## Elastic constant C44, c-axis thermal expansion coefficient at 300 K, heat capacity at 300 K and longitudinal speed of sound of crystals that contain tantalum

The table lists the elastic constant C44, c-axis thermal expansion coefficient at 300 K, heat capacity at 300 K and longitudinal speed of sound of 7 crystals that contain tantalum, calculated with PET-OMAD-S in UPET 0.3.1.

| crystal | structure | C44 (GPa) | c-axis thermal expansion coefficient at 300 K (×10⁻⁶/K) | isobaric heat capacity at 300 K (J/(K·mol of atoms)) | longitudinal speed of sound (km/s) |
|---|---|---|---|---|---|
| TaN | NiAs type | 216.35 | -5.1 | 19.1 | 6.069 |
| Hf2TaC3 | P-3m1 | 207.50 | 5.5 | 18.8 | 5.995 |
| TaC | WC type | 96.46 | 8.5 | 20.0 | 5.591 |
| TaAs2 | I4/mmm | 72.88 | 14.3 | 24.5 | 4.796 |
| TaMo2 | I4/mmm | 72.00 | 5.8 | 23.6 | 5.183 |
| TaMo3 | P4/mmm | 67.79 | 5.6 | 23.5 | 5.341 |
| TaNbMo2 | P4/mmm | 40.98 | 6.7 | 23.8 | 4.871 |

In general, the longitudinal speed of sound is lower where the heat capacity at 300 K is higher. TaN has a higher heat capacity at 300 K than Hf2TaC3, 19.1 J/(K·mol of atoms) against 18.8 J/(K·mol of atoms). Its longitudinal speed of sound is nevertheless higher, 6.069 km/s against 5.995 km/s.

The 3 crystals that contain molybdenum have a mean heat capacity at 300 K of 23.6 J/(K·mol of atoms). The others have a mean heat capacity at 300 K of 20.6 J/(K·mol of atoms). The values of heat capacity at 300 K span from 24.5 J/(K·mol of atoms) for TaAs2 down to 18.8 J/(K·mol of atoms) for Hf2TaC3.